Computed density of states near the Fermi level and energy above the bulk for single layers

Calculations with r2SCAN+D3(BJ), run in VASP 6.6.1, supply the density of states near the Fermi level and energy above the bulk of the 14 single layers in the table.

```
crystal     DOS within 0.2 eV of the Fermi level (states/eV per atom)  energy above the bulk (J/m²)
ZrHfTe2Se2                                                      0.108                         0.337
WMoTe4                                                          0.133                         0.427
LiC12                                                           0.160                         0.389
CuSnO2                                                          0.217                         0.313
In2BiAs                                                         0.236                         0.569
Ti2PTe2                                                         0.401                         0.441
ReW2S6                                                          0.476                         0.460
PtTe                                                            0.512                         0.773
Ta5Te2                                                          0.601                         0.663
CuSe                                                            0.634                         0.625
TiMoTe4                                                         0.723                         0.569
V2Se                                                            0.792                         0.719
VSe2                                                            0.816                         0.464
CuO2                                                            1.539                         0.567
```

- On the whole, the energy above the bulk grows with the density of states near the Fermi level: where the density of states near the Fermi level is higher, the energy above the bulk is mostly higher too.
- CuO2 and PtTe run against this trend: CuO2 has the higher density of states near the Fermi level (1.539 states/eV per atom against 0.512 states/eV per atom), yet its energy above the bulk is lower, 0.567 J/m² against 0.773 J/m².
- Of the crystals in the table, 3 contain copper. Their mean density of states near the Fermi level is 0.797 states/eV per atom, against 0.451 states/eV per atom for the remainder.